# Minimum direct gap, electron affinity and ionisation energy across films with (010) faces

For 16 films with (010) faces, the minimum direct gap, electron affinity and ionisation energy given here were computed with HSE06@PBE, using GPAW. The geometries are taken from an earlier relaxation carried out with LDA.

```
crystal          crystal structure                     film  minimum direct gap (eV)  electron affinity (eV)  ionisation energy (eV)
PdPtSe2S2(010)              P2_1/c                    5.6 Å                    0.863                   5.011                    5.61
NbAlO4(010)                   Cmmm                   12.9 Å                    3.571                   4.671                    8.24
AlGa4As5(010)                   Cm                    6.0 Å                    1.316                   4.640                    5.45
Os2P2NCl(010)                   Pc                    5.6 Å                    1.193                   4.618                    5.32
Ge2SiN4(010)                P2_1/m                    7.5 Å                    2.222                   4.489                    6.71
Ga2Te3(010)                     Cc                   14.2 Å                    0.953                   4.193                    5.15
Ga2InAs3(010)                 Imm2                   18.3 Å                    1.314                   3.966                    5.20
ZnHg2Te3(010)                    –  13 Å, Te at the surface                    1.417                   3.807                    5.22
SiGeN2O(010)                    Cc                    8.4 Å                    3.781                   3.682                    7.46
GaAlAs2(010)                    Cm                    9.9 Å                    2.330                   3.652                    5.66
Al2Ga3P5(010)                   Cm                    3.8 Å                    2.960                   3.451                    6.23
Al2In2As3P(010)                 Cm                    4.1 Å                    2.648                   3.406                    5.85
Pb2SeS(010)                   C2/m                    8.4 Å                    1.736                   3.301                    4.98
Si2Ge3Sn(010)                 Imm2          6.0 Å, H-capped                    1.747                   2.856                    4.55
La2S3(010)                    Pnma                    6.1 Å                    3.071                   2.502                    5.49
LaYO3(010)                  P2_1/m                    3.7 Å                    4.838                   1.195                    5.73
```

No crystal here exceeds LaYO3(010) in minimum direct gap, and none falls below PdPtSe2S2(010), whose value of 0.863 eV compares with 4.838 eV for LaYO3(010). Crystals with a higher ionisation energy tend to have a larger minimum direct gap as well, though the trend is not strict. Compare PdPtSe2S2(010) with Si2Ge3Sn(010). The former has the higher ionisation energy, 5.61 eV against 4.55 eV, but its minimum direct gap is smaller, 0.863 eV against 1.747 eV.